## Data for crystals of space group Cm: effective electron mass, density and mean nearest-neighbour distance

The 7 crystals of space group Cm below are listed with their effective electron mass, density and mean nearest-neighbour distance, computed by PW91 in SIESTA. Mean atomic masses are derived from the formulas, not from the calculations.

\begin{tabular}{lrrrr}
\hline
crystal & electron mass (mₑ) & density (g/cm³) & mean nearest-neighbour distance (Å) & mean atomic mass (u) \\
\hline
Ga4As3P & 0.03 & 4.76 & 2.4502 & 67 \\
BaPb3S2O10 & 0.80 & 5.95 & 1.8340 & 61 \\
ScAlIn2O6 & 0.29 & 5.38 & 2.0053 & 40 \\
MgZn3O4 & 0.21 & 4.79 & 1.9947 & 36 \\
Al2GaInO6 & 0.28 & 4.95 & 1.8756 & 33 \\
Mg6ZnCdO8 & 0.29 & 3.62 & 2.0123 & 28 \\
AlBN2 & 0.75 & 3.07 & 1.5996 & 16 \\
\hline
\end{tabular}

The effective electron mass ranges from 0.03 mₑ for Ga4As3P to 0.80 mₑ for BaPb3S2O10. The table shows a broad inverse relation between effective electron mass and mean nearest-neighbour distance: a larger effective electron mass usually accompanies a smaller mean nearest-neighbour distance. An exception is Mg6ZnCdO8: its effective electron mass is larger than that of MgZn3O4 (0.29 mₑ against 0.21 mₑ), yet its mean nearest-neighbour distance is larger (2.0123 Å against 1.9947 Å).